Densities of states near the Fermi level across crystals that contain silicon

Below you'll find densities of states near the Fermi level for 17 crystals that contain silicon. These are calculated values (LDA, run in FLEUR). The structures themselves come from an earlier relaxation with r2SCAN, not with the method used here. The mean atomic mass is taken from the formula, not from any of the calculations.

| crystal | mean atomic mass (u) | DOS within 0.2 eV of the Fermi level (states/eV per atom) |
|---|---|---|
| Ti3VSi4 (Pm) | 38.4 | 0.55 |
| Ti3AlSi (Pm-3m) | 39.7 | 0.85 |
| NiSi (Pmmn) | 43.4 | 0.28 |
| Ni2Si (P6_3/mmc) | 48.5 | 0.56 |
| Ti2NbSi4Ge2 (C222) | 49.6 | 0.32 |
| Ca6SiBiN2 (Fm-3m) | 50.6 | 0.54 |
| Cu2Si (P-62m) | 51.7 | 0.21 |
| NaCdSi (P4/nmm) | 54.5 | 0.37 |
| TaSiC2 (P3m1) | 58.3 | 0.23 |
| WSiC2 (P6_3mc) | 59.0 | 0.36 |
| ZrHfTi2Si4 (Pmmm) | 59.7 | 0.53 |
| ZrTaV2Si4 (Pmm2) | 60.8 | 0.70 |
| HfTiNb2Si4 (R3m) | 65.6 | 0.64 |
| SiPbP2 (I-42d) | 74.3 | 0.03 |
| ScAuSi (P-6m2) | 90.0 | 0.42 |
| ZrTa3Si4 (Pm) | 93.3 | 0.51 |
| HfTaSi (Fmmm) | 129.2 | 0.56 |

As far as this table goes, the density of states near the Fermi level doesn't follow the mean atomic mass in any consistent way.